**Computed density of states near the Fermi level, outward shift of the neighbours and defect formation energy of point defects in crystals that contain carbon**

We ran PBEsol calculations in the unnamed plane-wave code on 14 point defects in crystals that contain carbon, and the table shows the resulting density of states near the Fermi level, outward shift of the neighbours and defect formation energy.

```
crystal    crystal structure                                             defect  DOS within 0.4 eV of the Fermi level (states/eV per atom)  mean outward shift of neighbours (Å)  defect formation energy (eV)
Hf2Ta3C5                Immm                       Hf vacancy, cell of 29 atoms                                                       0.25                                 0.054                           6.6
TaNb2SiC4               P3m1                       Ta vacancy, cell of 31 atoms                                                       0.39                                 0.052                           4.2
Ti6CN5                  C2/m         Ti vacancy (next to 6 N), cell of 23 atoms                                                       0.30                                 0.069                           4.2
Nb2Cr2CN              P2_1/m         Cr vacancy (next to 1 C), cell of 23 atoms                                                       0.51                                -0.046                           3.3
HfNbAlC                P-3m1                       Al vacancy, cell of 31 atoms                                                       0.45                                -0.011                           3.2
HfTi2CN2                Imm2          N vacancy (site 2 of 2), cell of 29 atoms                                                       0.34                                 0.076                           2.8
WSiC2                 P6_3mc                        W vacancy, cell of 31 atoms                                                       0.32                                 0.096                           2.6
NbW2CN2                   C2                        W vacancy, cell of 23 atoms                                                       0.25                                 0.111                           1.8
TiNbCN                   R3m                Nb-on-Ti antisite, cell of 28 atoms                                                       0.34                                 0.031                           1.1
Ta3NbC4                 Cmmm  Nb-on-Ta antisite (site 1 of 2), cell of 32 atoms                                                       0.32                                 0.013                           0.1
Si9GeC4                   Cm          C vacancy (site 4 of 4), cell of 41 atoms                                                       0.16                                -0.214                          -0.1
TiTaNb2C4               P2/m                Ti-on-Ta antisite, cell of 32 atoms                                                       0.33                                -0.015                          -0.6
TiCrC2                  R-3m                Ti-on-Cr antisite, cell of 28 atoms                                                       0.51                                 0.041                          -1.7
Zr3HfCN3                Pmmm                  N-on-C antisite, cell of 32 atoms                                                       0.30                                 0.011                          -1.8
```

Knowing the density of states near the Fermi level of a crystal here does not tell you much about its outward shift of the neighbours, since the two are not related in any obvious way. Each defect is neutral, and its energy is computed for atoms exchanged with the pure elements.